### Films with (110) faces that contain gold, calculated surface energy and mean nearest-neighbour distance

For 9 films with (110) faces that contain gold, the surface energy and mean nearest-neighbour distance were calculated with EAM in LAMMPS. The values are given below.

\begin{tabular}{lrrrr}
\hline
crystal & crystal structure & film & surface energy (J/m²) & mean nearest-neighbour distance (Å) \\
\hline
Fe2CoAu(110) & Pmmm & 6.4 Å & 1.437 & 2.529 \\
CuAu(110) & P4/mmm & 10.0 Å & 1.417 & 2.639 \\
NiAu(110) & P4/mmm & 10.4 Å & 1.310 & 2.618 \\
AuPd(110) & P4/nmm & 6.1 Å & 1.293 & 2.727 \\
TiAu4(110) & I4/m & 9.1 Å & 1.160 & 2.766 \\
TiAg2Au(110) & P4/mmm & 7.1 Å & 1.042 & 2.790 \\
AgAu(110) & P4/mmm & 8.2 Å & 1.040 & 2.775 \\
AuW(110) & CsCl type & 4.5 Å & 0.956 & 2.756 \\
AuPt(110) & P4/mmm & 5.9 Å & 0.880 & 2.777 \\
\hline
\end{tabular}

- Where the surface energy is higher, the mean nearest-neighbour distance is mostly smaller.
- Against the tendency, the mean nearest-neighbour distance of TiAg2Au(110) is larger than that of AuW(110) (2.790 Å against 2.756 Å), although TiAg2Au(110) has the higher surface energy (1.042 J/m² against 0.956 J/m²).
- Mean nearest-neighbour distance: maximum for TiAg2Au(110) (2.790 Å), minimum for Fe2CoAu(110) (2.529 Å).